Calculated maximum shift of a host atom, outward shift of the neighbours and defect formation energy for point defects in crystals that contain lithium

Below are the maximum shift of a host atom, outward shift of the neighbours and defect formation energy of 10 point defects in crystals that contain lithium, all computed with PET-OMAD-S using UPET.

```
crystal	crystal structure	defect	max. shift of a host atom (Å)	mean outward shift of neighbours (Å)	defect formation energy (eV)
RbCaLi2Se4	I4mm	Rb vacancy, cell of 31 atoms	0.0	0.00	3.0
Li2Ag4GeSn	R-3m	Ge-on-Li antisite, cell of 32 atoms	0.3	0.04	1.7
LiAu2	CdI2 type	Li vacancy, +1.2% biaxial strain in the (0001) plane, cell of 26 atoms	0.1	-0.04	1.2
Li2GaRh	F-43m	Li vacancy (next to 4 Li and 4 Rh), cell of 31 atoms	0.1	-0.11	1.1
Li2InAg	F-43m	Li-on-In antisite, cell of 32 atoms	0.1	-0.03	0.8
Li6ZnAg	R-3m	Li-on-Ag antisite, cell of 32 atoms	0.1	0.08	0.6
Li	bcc	Li vacancy, cell of 53 atoms	0.2	-0.23	0.4
Li3GaIn	R3m	In-on-Ga antisite, cell of 35 atoms	0.1	0.04	0.0
Li2InIr	F-43m	In-on-Li antisite (next to 4 Ir and 4 Li), cell of 32 atoms	0.1	0.02	-0.4
LiB2C4	Cmmm	C-on-B antisite, cell of 28 atoms	0.1	-0.07	-1.1
```

The defect formation energy ranges from -1.1 eV for the C-on-B antisite in LiB2C4 to 3.0 eV for the Rb vacancy in RbCaLi2Se4. In this table, maximum shift of a host atom and defect formation energy show no clear relation.

The defects are neutral, and their energies are for atoms exchanged with the pure elements.